Density and volume per atom of crystals of space group I4/mmm

The table holds calculated density and volume per atom for 9 crystals of space group I4/mmm. The method was EAM, and the program was LAMMPS. The mean atomic mass was worked out from the formula. It is not a result of the calculations.

| crystal | mean atomic mass (u) | density (g/cm³) | volume per atom (Å³) |
|---|---|---|---|
| Ti3Cu4 | 57 | 6.5 | 14.436 |
| Fe4CoNi3 | 57 | 8.4 | 11.349 |
| Fe2Co3 | 58 | 8.5 | 11.325 |
| CoNi2Pd | 71 | 9.7 | 12.097 |
| Cu3Pd | 74 | 9.7 | 12.674 |
| Ni3Pd2 | 78 | 10.2 | 12.613 |
| AlAg3 | 88 | 8.6 | 16.873 |
| TaMo2 | 124 | 12.7 | 16.296 |
| Pt3W | 192 | 20.1 | 15.891 |

The volume per atom ranges from 11.325 Å³ for Fe2Co3 to 16.873 Å³ for AlAg3. The mean atomic mass and the volume per atom mostly rise together. A crystal with a higher mean atomic mass usually has a larger volume per atom. Compare CoNi2Pd and Ti3Cu4. The mean atomic mass is higher for CoNi2Pd, 71 u against 57 u. Still, the volume per atom of CoNi2Pd is smaller, 12.097 Å³ against 14.436 Å³. A similar mean atomic mass does not mean a similar volume per atom. Ti3Cu4 and Fe2Co3 show this. Their mean atomic mass values are 57 u and 58 u. Their volume per atom values are 14.436 Å³ and 11.325 Å³.